### Calculated band gap and effective hole mass of single layers

GPAW 26.7.0 with local orbitals was used with LDA to calculate the band gap and effective hole mass of the 12 single layers tabulated below. The calculations use structures previously relaxed with a different method, rev-vdW-DF2.

| crystal | band gap (eV) | hole mass (mₑ) |
|---|---|---|
| GeSnS2 | 0.967 | 0.44 |
| Pb2TeSe | 0.860 | 0.13 |
| Al2InTlBr8 | 2.276 | 0.65 |
| Ge4TeSeS2 | 1.125 | 0.40 |
| PtMoSnSe6 | 0.404 | 0.45 |
| Ge3SnSe4 | 1.023 | 0.21 |
| ScGe2SbSe5 | 0.758 | 0.29 |
| Ge2Sn2TeS3 | 0.343 | 0.84 |
| MoTeSe | 1.296 | 0.81 |
| Ge5Sn3Se5S3 | 0.783 | 0.27 |
| BiIO | 1.374 | 0.48 |
| BN | 4.484 | 0.62 |

Within this table, band gap and effective hole mass show no clear relationship. Averaged over the 5 entries that contain tin, the band gap is 0.704 eV, compared with 1.739 eV for the rest.